**Crystals of space group Cmc2_1: band gap, density and mean nearest-neighbour distance**

This table covers 13 crystals of space group Cmc2_1. For each, it gives the band gap, density and mean nearest-neighbour distance, calculated with PBE in GPAW 26.7.0.

| crystal | band gap (eV) | density (g/cm³) | mean nearest-neighbour distance (Å) |
|---|---|---|---|
| PdPt2Te3 | 0.00 | 10.99 | 2.78 |
| Ni3PtSi4 | 0.00 | 7.66 | 2.32 |
| HfGeTe4 | 0.43 | 6.69 | 2.75 |
| Cs2PbO3 | 1.50 | 6.11 | 2.44 |
| ScIn2N3 | 1.51 | 5.67 | 2.13 |
| Zn3Te2Se | 0.97 | 5.38 | 2.58 |
| AlB2N3 | 4.14 | 3.42 | 1.62 |
| Al2InP3 | 1.83 | 3.22 | 2.41 |
| Si5Ge | 0.44 | 2.61 | 2.37 |
| Na2S3 | 1.09 | 2.15 | 2.44 |
| K2S3 | 1.25 | 2.05 | 2.54 |
| Li2S3 | 1.44 | 1.89 | 2.27 |
| TiO2 | 3.27 | 1.79 | 1.82 |

The band gap largely runs against the mean nearest-neighbour distance. Crystals with a larger mean nearest-neighbour distance mostly show a smaller band gap. An exception is K2S3. Its mean nearest-neighbour distance of 2.54 Å is larger than the 2.32 Å of Ni3PtSi4. Its band gap of 1.25 eV is larger than the 0.00 eV of Ni3PtSi4.

Consider Li2S3 1.44 eV, Na2S3 1.09 eV, K2S3 1.25 eV. Here one element is replaced by the next one down its group. The band gap rises at some steps and falls at others. The mean band gap is 0.47 eV among the 3 crystals that contain tellurium and 1.65 eV among the remaining ones.